Below are calculated values of the density and mean nearest-neighbour distance for 10 crystals that contain copper. The method is SevenNet-0, and the program is SevenNet 0.13.0. The mean atomic mass depends only on the formula, not on the calculations.

| crystal | structure | density (g/cm³) | mean atomic mass (u) | mean nearest-neighbour distance (Å) |
|---|---|---|---|---|
| AlCuO2 | P6_3/mmc | 4.97 | 31 | 1.893 |
| MgCuO2 | P3m1 | 4.18 | 30 | 1.974 |
| CaTi4Cu3O12 | Im-3 | 4.92 | 31 | 2.010 |
| CuSnO2 | I4mm | 5.70 | 54 | 2.037 |
| GaCuSe2 | I-42d | 5.35 | 73 | 2.439 |
| TiAlCoCu | P4mm | 6.24 | 49 | 2.518 |
| CoCuPd | P-3m1 | 9.73 | 76 | 2.569 |
| NiCu2Ag | P2 | 9.26 | 73 | 2.612 |
| Cu5Au3Sn8 | P-3m1 | 9.26 | 116 | 2.687 |
| Cu2AgAuSn2 | I4mm | 9.83 | 112 | 2.738 |

The mean nearest-neighbour distance ranges from 1.893 Å for AlCuO2 to 2.738 Å for Cu2AgAuSn2. In most cases, a higher density goes with a larger mean nearest-neighbour distance. CoCuPd does not fit the pattern when set beside Cu5Au3Sn8. Its density is higher (9.73 g/cm³ against 9.26 g/cm³). Its mean nearest-neighbour distance is smaller (2.569 Å against 2.687 Å).